## Crystals of space group P2/m that contain fluorine, lattice parameter c, lattice parameter b, minimum direct gap and mean nearest-neighbour distance

Table of lattice parameter c, lattice parameter b, minimum direct gap and mean nearest-neighbour distance, calculated with PBE in VASP, covering 6 crystals of space group P2/m that contain fluorine.

\begin{tabular}{lrrrr}
\hline
crystal & c (Å) & b (Å) & minimum direct gap (eV) & mean nearest-neighbour distance (Å) \\
\hline
BaSiF6 & 7.094 & 3.556 & 2.036 & 2.009 \\
LaLuF6 & 7.009 & 4.050 & 6.473 & 2.271 \\
BaTiF6 & 7.533 & 3.652 & 1.432 & 2.106 \\
Li6BrF5 & 7.305 & 3.047 & 3.187 & 2.010 \\
LaScF6 & 6.845 & 4.012 & 4.838 & 2.215 \\
BaSnF6 & 7.674 & 3.809 & 1.027 & 2.183 \\
\hline
\end{tabular}

Where the minimum direct gap is larger, the lattice parameter c tends to be smaller. Against the trend, LaLuF6 has a lattice parameter c of 7.009 Å, larger than the 6.845 Å of LaScF6, even though its minimum direct gap of 6.473 eV is larger than the 4.838 eV of LaScF6. Mean lattice parameter c: 7.434 Å for the 3 crystals that contain barium, 7.053 Å for the rest.